For this report I calculated the effective electron mass, band gap and lattice parameter a of 11 crystals of space group R3, using AM05 in SIESTA 5.4.2, and the results are gathered in the table below. Unlike the other columns, the mean atomic mass comes straight from the formula rather than from the calculations.

\begin{tabular}{lrrrr}
\hline
crystal & electron mass (mₑ) & band gap (eV) & a (Å) & mean atomic mass (u) \\
\hline
NaLiTaNbO6 & 1.13 & 3.07 & 5.363 & 40.0 \\
AlGa2InO6 & 0.23 & 2.42 & 5.114 & 37.7 \\
Li2BiPO6 & 0.54 & 1.08 & 5.133 & 35.0 \\
NaLiTa2O6 & 0.82 & 3.26 & 5.364 & 48.8 \\
Ga2BN3 & 0.35 & 2.61 & 5.160 & 32.0 \\
Cd2GeSnO6 & 0.14 & 0.56 & 5.467 & 51.2 \\
Zn2GeSnO6 & 0.19 & 1.19 & 5.195 & 41.8 \\
Li2TaNbO6 & 1.22 & 3.38 & 5.175 & 38.4 \\
MgHfBi2O6 & 0.70 & 2.89 & 5.721 & 71.7 \\
ScGa3O6 & 0.31 & 3.14 & 5.112 & 35.0 \\
Li2ZrMoO6 & 2.75 & 3.08 & 5.262 & 29.7 \\
\hline
\end{tabular}

Broadly speaking, the band gap and the effective electron mass rise together, though there are some exceptions. ScGa3O6 goes against this. Its band gap is larger than that of MgHfBi2O6 (3.14 eV against 2.89 eV), yet its effective electron mass is smaller (0.31 mₑ against 0.70 mₑ). Taking the 5 crystals that contain lithium on their own gives a mean effective electron mass of 1.29 mₑ, while the rest of the table averages 0.32 mₑ.

Band gaps calculated with AM05 are usually smaller than measured ones.